Results for crystals of space group P-31m that contain oxygen: band gap and lattice parameter a

Below are 16 crystals of space group P-31m that contain oxygen. Their band gap and lattice parameter a come from PBEsol calculations run in GPAW 26.7.0.

```
crystal,band gap (eV),a (Å)
CaCo2O6,0.00,4.831
SrAs2O6,3.48,4.906
PbAs2O6,2.14,4.929
CaW2O6,0.00,5.044
CrIn2O6,0.46,5.202
MgPbSb4O12,2.26,5.247
ZnPbSb4O12,1.82,5.253
CaPbSb4O12,2.43,5.284
SrSb2O6,3.05,5.286
CdPbSb4O12,1.77,5.288
SrPbSb4O12,2.40,5.301
PbSb2O6,1.98,5.316
BaSb2O6,3.12,5.320
SrW2O6,0.00,5.344
BaW2O6,0.00,5.400
Ge6O,0.00,5.410
```

The largest lattice parameter a in the set belongs to Ge6O at 5.410 Å, the smallest to CaCo2O6 at 4.831 Å. In this table the band gap and the lattice parameter a show no clear relation.

The series MgPbSb4O12 5.247 Å, CaPbSb4O12 5.284 Å, SrPbSb4O12 5.301 Å differs in one element only, taken from successive rows of one group. The lattice parameter a rises throughout. The 3 crystals that contain calcium have a mean lattice parameter a of 5.053 Å, the others one of 5.246 Å. As a rule, PBEsol underestimates band gaps relative to measured values.